GPAW calculations at the PBEsol level gave the minimum direct gaps of 10 crystals that contain tantalum shown in the table. All structures used here had previously been relaxed with r2SCAN. Unlike the other columns, the mean atomic mass is not calculated but taken from the formula.

```json
[
  {"crystal": "Hf2TaIrO8", "structure": "Cmm2", "mean atomic mass (u)": 71.5, "minimum direct gap (eV)": 0.84},
  {"crystal": "TaNO", "structure": "P2_1/c", "mean atomic mass (u)": 70.3, "minimum direct gap (eV)": 2.10},
  {"crystal": "Ta3NbN4O4", "structure": "Cm", "mean atomic mass (u)": 63.0, "minimum direct gap (eV)": 2.20},
  {"crystal": "Ta2O5", "structure": "Cmmm", "mean atomic mass (u)": 63.1, "minimum direct gap (eV)": 2.51},
  {"crystal": "ScTaPb2O6", "structure": "Pmm2", "mean atomic mass (u)": 73.6, "minimum direct gap (eV)": 2.65},
  {"crystal": "ScTaO4", "structure": "Cmc2_1", "mean atomic mass (u)": 48.3, "minimum direct gap (eV)": 3.39},
  {"crystal": "LiTaO3", "structure": "R3c", "mean atomic mass (u)": 47.2, "minimum direct gap (eV)": 3.65},
  {"crystal": "ScTaSiGeO8", "structure": "I-4m2", "mean atomic mass (u)": 37.9, "minimum direct gap (eV)": 3.88},
  {"crystal": "LuScTa2O8", "structure": "Cm", "mean atomic mass (u)": 59.2, "minimum direct gap (eV)": 4.02},
  {"crystal": "LuYTa2O8", "structure": "C2", "mean atomic mass (u)": 62.8, "minimum direct gap (eV)": 4.15}
]
```

The minimum direct gap is largest for LuYTa2O8 (4.15 eV) and smallest for Hf2TaIrO8 (0.84 eV). A larger minimum direct gap usually goes together with a lower mean atomic mass in this table. This does not hold for LuYTa2O8 and LiTaO3: LuYTa2O8 has the larger minimum direct gap of the two, 4.15 eV compared with 3.65 eV, while its mean atomic mass of 62.8 u is higher than the 47.2 u of LiTaO3. The mean minimum direct gap is 3.48 eV for the 4 crystals that contain scandium and 2.58 eV for all other crystals in the table.